**Data on films that contain germanium: surface energy and work function**

Below are the surface energy and work function of 14 films that contain germanium. All values come from PBEsol calculations run in GPAW 26.7.0.

```
crystal          crystal structure    film  surface energy (J/m²)  work function (eV)
ZrTiSiGe(001)               P2_1/m  13.6 Å                   2.68               2.887
TaMoSi2Ge2(100)               C2/m   8.1 Å                   1.90               4.239
NiRuSiGe(001)                 P2_1   4.7 Å                   1.86               4.888
TiSiGe(001)                   P2/c   6.3 Å                   1.86               4.663
LiFe6Ge4(0001)                R-3m   6.4 Å                   1.75               4.896
HfTiGe2(010)                P2_1/m   5.7 Å                   1.71               3.950
RuGe(001)                    P2_13   4.8 Å                   1.55               4.731
Pd2Ge(10-10)                 P-62m  17.3 Å                   1.54               4.783
PdPtSiGe(100)               Pmn2_1   7.2 Å                   1.53               4.745
CoAuSiGe(100)               Pmn2_1   5.4 Å                   1.39               4.601
ZrPtGe2(010)                Pmn2_1  18.6 Å                   1.33               3.803
PdGe(010)                     Pnma   3.6 Å                   1.16               4.808
TiRuGe(001)                 P4/nmm   6.1 Å                   1.06               3.786
BaGe5(110)                    Imma   6.3 Å                   0.66               3.972
```

Here the work function shows no consistent relation to the surface energy. Of all entries, LiFe6Ge4(0001) has the largest work function (4.896 eV) and ZrTiSiGe(001) the smallest (2.887 eV). Averaged over the 4 crystals that contain titanium, the work function is 3.822 eV. For the rest it is 4.547 eV.